Below are change in volume per atom, gap between filled and empty levels and distance to the site's neighbours of 15 point defects in crystals that contain cadmium, calculated with HSE06 using the unnamed code.

| crystal | crystal structure | defect | change in volume (%) | gap between filled and empty levels (eV) | mean distance to neighbours (Å) |
|---|---|---|---|---|---|
| GaCd2AgTe4 | I-42m | Al-doped, cell of 32 atoms | 0.0 | 1.4 | 2.6325 |
| CdGeP2 | I-42d | Nb-doped, cell of 32 atoms | 1.0 | 0.8 | 2.4077 |
| In4CdP4S | R3m | Al-doped, cell of 40 atoms | -1.2 | 1.4 | 2.4127 |
| Mg2CdSeS2 | Cmc2_1 | Au-doped, cell of 36 atoms | 0.1 | 0.9 | 2.5692 |
| CdSiP2 | I-42d | Pb-doped, cell of 40 atoms | 1.5 | 0.8 | 2.7978 |
| CdAg2SnSeS3 | Cm | Zn-doped, cell of 32 atoms | -0.3 | 0.0 | 2.4170 |
| MgCd5S6 | P3m1 | As-doped, cell of 36 atoms | 0.7 | 0.0 | 2.6033 |
| CdSnO3 | Pnma | 8.33% Se | 8.4 | 1.4 | 2.5188 |
| CdAg2GeTe4 | I-42m | Sb-doped, cell of 32 atoms | 1.9 | 0.0 | 2.8504 |
| In2CdO4 | spinel | 25% Ga | -4.7 | 2.6 | 2.0402 |
| Mg2CdSe3 | Cc | 16.7% As | 0.6 | 0.9 | 2.6454 |
| Cd3Hg2SeS4 | I-4m2 | Sb-doped, cell of 30 atoms | 2.4 | 0.0 | 2.6412 |
| CdSe | wurtzite | Mn-doped, cell of 36 atoms | -0.6 | 1.5 | 2.5780 |
| CdS | zinc blende | Ir-doped, cell of 32 atoms | -1.3 | 1.3 | 2.3916 |
| Cd2Sn2Sb3P | C2 | 12.5% Bi | 2.4 | 0.0 | 2.9769 |

The change in volume per atom and the distance to the site's neighbours tend to move together: larger change in volume per atom, larger distance to the site's neighbours. One exception is CdSnO3 with 8.33% Se. Its change in volume per atom is larger than that of Mg2CdSe3 with 16.7% As (8.4 % vs 0.6 %), but its distance to the site's neighbours is smaller (2.5188 Å vs 2.6454 Å).

Mean change in volume per atom: 3.5 % for the 3 crystals that contain tin, 0.0 % for the others. The largest change in volume per atom belongs to CdSnO3 with 8.33% Se (8.4 %) and the smallest to In2CdO4 with 25% Ga (-4.7 %).